# Films with (110) faces and their surface energy, mean nearest-neighbour distance and ionisation energy

The table below lists the surface energy, mean nearest-neighbour distance and ionisation energy of 9 films with (110) faces, as calculated with PBEsol in the unnamed code.

```
crystal,crystal structure,film,surface energy (J/m²),mean nearest-neighbour distance (Å),ionisation energy (eV)
La2SeNF(110),C2/m,11.4 Å,0.88,2.4447,4.52
SnSiO4(110),C222_1,5.1 Å,0.38,1.7048,8.25
GeO2(110),rutile,15.6 Å,1.06,1.8596,7.81
ScN(110),zinc blende,10.3 Å,1.67,2.0464,3.64
ScNiSb(110),half-Heusler,19.2 Å,1.60,2.5661,3.93
SiS2(110),I-42d,11.7 Å,0.70,2.0933,6.73
CuCl(110),zinc blende,5.6 Å,-0.02,2.2402,5.32
CuI(110),zinc blende,12.6 Å,0.16,2.5307,4.63
MgTa2O6(110),Pmn2_1,8.9 Å,1.48,1.8734,8.29
```

The highest ionisation energy is found for MgTa2O6(110) and the lowest for ScN(110). A tendency can be seen in the table: a higher ionisation energy mostly comes with a smaller mean nearest-neighbour distance. CuI(110) and ScN(110) form an exception: with ionisation energy values of 4.63 eV and 3.64 eV, the mean nearest-neighbour distance of CuI(110) (2.5307 Å) is larger than that of ScN(110) (2.0464 Å). Averaged over the 3 crystals that contain oxygen, the ionisation energy is 8.12 eV. For the remaining crystals the mean is 4.79 eV.